MACE was used with MACE-MPA-0 to calculate the elastic constant C44, elastic constant C13 and minimum optical phonon frequency of the 11 crystals that contain titanium tabulated below.

| crystal | structure | C44 (GPa) | C13 (GPa) | min. optical phonon at Γ (cm⁻¹) |
|---|---|---|---|---|
| LuTiSO2 | P4/mmm | 11.8 | 47.0 | -206.3 |
| TiAl3Co2 | P-3m1 | 50.9 | 53.6 | 77.7 |
| TiTaNbIr9 | P4mm | 222.5 | 244.0 | 81.6 |
| HfTiNbN3 | I4mm | 74.1 | 162.1 | 92.5 |
| TiCu | NiAs type | 23.3 | 78.2 | 95.3 |
| TiBiO3 | R3m | 45.4 | 74.3 | 98.1 |
| TiFe2BiO6 | R3 | 21.0 | 87.7 | 103.6 |
| Ti3Ni3Si2Ge | P-6 | 119.6 | 142.3 | 118.6 |
| TiAlAg | I4mm | 85.7 | 97.5 | 123.9 |
| TiAl2Cu | P4/mmm | 105.1 | 99.8 | 150.3 |
| BaTiO3 | R3m | 37.6 | 30.6 | 161.5 |

At 222.5 GPa, the elastic constant C44 of TiTaNbIr9 is the highest in the table, whereas that of LuTiSO2, at 11.8 GPa, is the lowest. Sorting the table by elastic constant C13 shows that the elastic constant C44 is mostly higher where the elastic constant C13 is higher, though not in every case. The trend does not hold for TiFe2BiO6 and TiAl3Co2. Although TiFe2BiO6 has the higher elastic constant C13 of the two (87.7 GPa versus 53.6 GPa), its elastic constant C44 of 21.0 GPa is lower than that of TiAl3Co2 (50.9 GPa). The 4 crystals that contain oxygen have a mean elastic constant C44 of 28.9 GPa. For the remaining entries the mean is 97.3 GPa. Please read any negative phonon frequency in the table as an imaginary one. It shows that the structure is not stable in this form.